Transverse speed of sound, Young's modulus, Poisson's ratio and mean nearest-neighbour distance for a set of crystals of space group P4/mmm

The table lists the transverse speed of sound, Young's modulus, Poisson's ratio and mean nearest-neighbour distance of 12 crystals of space group P4/mmm, calculated with rev-vdW-DF2 in CP2K.

| crystal | transverse speed of sound (km/s) | Young's modulus (GPa) | Poisson's ratio | mean nearest-neighbour distance (Å) |
|---|---|---|---|---|
| LaSn2Pb | 1.618 | 56 | 0.31 | 3.475 |
| K3BaSe2Cl | 2.042 | 28 | 0.27 | 3.219 |
| Pb2TeSe | 1.794 | 62 | 0.25 | 3.218 |
| Pb2TeS | 1.877 | 65 | 0.25 | 3.182 |
| Sn2TeS | 2.209 | 67 | 0.25 | 3.106 |
| Cd2TeSe | 1.893 | 64 | 0.31 | 2.964 |
| Cd2TeS | 2.080 | 72 | 0.30 | 2.920 |
| Ge2TeS | 2.778 | 96 | 0.20 | 2.900 |
| AgPt | 1.706 | 123 | 0.38 | 2.776 |
| Na2HF | 3.540 | 64 | 0.20 | 2.318 |
| ZrTiC2 | 5.407 | 409 | 0.21 | 2.264 |
| TiNbCN | 5.417 | 481 | 0.23 | 2.186 |

In most cases the Young's modulus is lower where the mean nearest-neighbour distance is larger. For Cd2TeS and Na2HF the trend does not hold: Cd2TeS has the larger mean nearest-neighbour distance (2.920 Å, 2.318 Å for Na2HF), and its Young's modulus of 72 GPa is higher than the 64 GPa of Na2HF.